Lattice parameter a and minimum optical phonon frequency of crystals of space group P312

This table covers 16 crystals of space group P312. For each crystal it gives lattice parameter a and minimum optical phonon frequency. The values come from PET-OMat-S calculations run in UPET.

| crystal | a (Å) | min. optical phonon at Γ (cm⁻¹) |
|---|---|---|
| TaAl10Fe | 4.89 | 123 |
| TaAl10Re | 4.91 | 111 |
| TaCrAl10 | 4.92 | 121 |
| NbAl10Mo | 4.93 | 152 |
| TiAl10W | 4.93 | 135 |
| NbAl10W | 4.94 | 135 |
| TiMoN2 | 4.96 | 131 |
| TaNbAl10 | 4.98 | 127 |
| HfMoN2 | 5.13 | 94 |
| SrMoGeO6 | 5.15 | 68 |
| ZrMoN2 | 5.16 | 77 |
| LaTaVO6 | 5.23 | -184 |
| LaHfTaO6 | 5.42 | 70 |
| LaZrTaO6 | 5.45 | 72 |
| Li2FeP2Te6 | 6.83 | 37 |
| CaSnPbCl6 | 7.20 | 20 |

For CaSnPbCl6, the lattice parameter a is 7.20 Å. No other crystal in the table reaches this value. At the other end, TaAl10Fe has the smallest lattice parameter a, 4.89 Å. In this table, a higher minimum optical phonon frequency tends to go with a smaller lattice parameter a. The tendency has exceptions. NbAl10W and TaAl10Re are an example of an exception. Although the minimum optical phonon frequency of NbAl10W is higher, at 135 cm⁻¹ against 111 cm⁻¹, its lattice parameter a is larger, at 4.94 Å against 4.91 Å.

An imaginary phonon frequency is reported here with a negative sign. Such a frequency marks the structure as unstable in this form.